Computed electron affinity, ionisation energy and band gap, films that contain sulfur

For 7 films that contain sulfur, the table shows electron affinity, ionisation energy and band gap. These are results of PBEsol+D3(BJ) calculations run in SIESTA 5.4.2. The structures used here were relaxed in advance at the PBEsol level.

```
crystal	crystal structure	film	electron affinity (eV)	ionisation energy (eV)	band gap (eV)
Zn4HgS5(11-20)	R3m	5.8 Å	3.667	5.968	2.30
MgS(110)	rock salt	14.6 Å	3.090	4.838	1.75
Ag2GeS3(100)	Cmc2_1	5.8 Å	4.122	5.702	1.58
Zn3Hg3Se4S2(100)	–	11 Å, S at the surface	4.356	5.529	1.17
ZnSiCS(11-20)	R3m	6.6 Å	3.798	4.883	1.08
Cd2SeS(010)	Pmc2_1	21.9 Å	4.600	5.683	1.08
KCuS2(100)	Cmcm	8.1 Å	4.372	4.560	0.19
```

The smallest band gap is that of KCuS2(100), 0.19 eV. The largest is that of Zn4HgS5(11-20), 2.30 eV. Crystals with a larger electron affinity mostly have a smaller band gap. Zn3Hg3Se4S2(100) goes against this. Its electron affinity is larger than that of ZnSiCS(11-20) (4.356 eV against 3.798 eV), yet its band gap is larger (1.17 eV against 1.08 eV). The electron affinity hardly differs between Zn3Hg3Se4S2(100) and KCuS2(100), 4.356 eV and 4.372 eV. Their band gap does: 1.17 eV and 0.19 eV.